## Volume per atom and density of crystals of space group I4mm that contain platinum

For 6 crystals of space group I4mm that contain platinum, the volume per atom and density given below were obtained from MACE-MPA-0 calculations performed with MACE. The mean atomic mass is not a calculated quantity but follows directly from the chemical formula.

```
crystal    volume per atom (Å³)  density (g/cm³)  mean atomic mass (u)
ZrPtGe3S7                23.377              4.3                    61
EuAl3Pt                  20.150              7.1                    86
EuAl2GaPt                20.037              7.8                    94
SmNiPtSi2                16.743              9.1                    92
LuNiPtSi2                15.851             10.2                    97
Pt4SiGe3                 15.761             13.5                   128
```

The highest density in the table is that of Pt4SiGe3, at 13.5 g/cm³, whereas ZrPtGe3S7, at 4.3 g/cm³, has the lowest. Without exception, the order of the crystals by density is the inverse of their order by volume per atom.

The present calculations give no indication of whether every crystal considered can be synthesised. Some exist only as hypothetical structures.